# Computed elastic constant C11, longitudinal speed of sound and minimum optical phonon frequency of crystals of space group R3m

The table contains 9 crystals of space group R3m together with their elastic constant C11, longitudinal speed of sound and minimum optical phonon frequency, which were calculated with SevenNet-l3i5 in SevenNet. No calculation was needed for the mean atomic mass, as it was obtained from the formula of each crystal.

\begin{tabular}{lrrrr}
\hline
crystal & C11 (GPa) & mean atomic mass (u) & longitudinal speed of sound (km/s) & min. optical phonon at Γ (cm⁻¹) \\
\hline
Nb2Co7WMo3 & 362 & 82.31 & 5.79 & 72.81 \\
Zr2Hf2CN2 & 350 & 82.78 & 5.75 & 65.71 \\
ZrVC & 289 & 51.39 & 5.92 & 179.37 \\
Mg2ZnCdO4 & 241 & 36.30 & 6.51 & 90.62 \\
Co2NiMoSi8 & 196 & 41.43 & 6.38 & 77.94 \\
Zn2In2CdO6 & 186 & 51.71 & 5.34 & 42.98 \\
Al2Cu2Ag & 153 & 57.79 & 4.91 & 56.18 \\
MgSnAs2 & 66 & 73.21 & 3.77 & 50.56 \\
GaIn3Sb2As2 & 63 & 100.94 & 3.42 & 17.28 \\
\hline
\end{tabular}

Crystals with a higher elastic constant C11 tended to have a higher minimum optical phonon frequency as well. Nb2Co7WMo3 and ZrVC went against this. With 362 GPa, Nb2Co7WMo3 had a higher elastic constant C11 than ZrVC, which had 289 GPa. Even so, the minimum optical phonon frequency of Nb2Co7WMo3, 72.81 cm⁻¹, was lower than that of ZrVC, 179.37 cm⁻¹. Zr2Hf2CN2 and Mg2ZnCdO4 likewise went against the tendency. In our results Zr2Hf2CN2 showed the higher elastic constant C11 (350 GPa versus 241 GPa) together with a lower minimum optical phonon frequency (65.71 cm⁻¹ versus 90.62 cm⁻¹). Nb2Co7WMo3 came out with the highest elastic constant C11, 362 GPa, and GaIn3Sb2As2 with the lowest elastic constant C11, 63 GPa.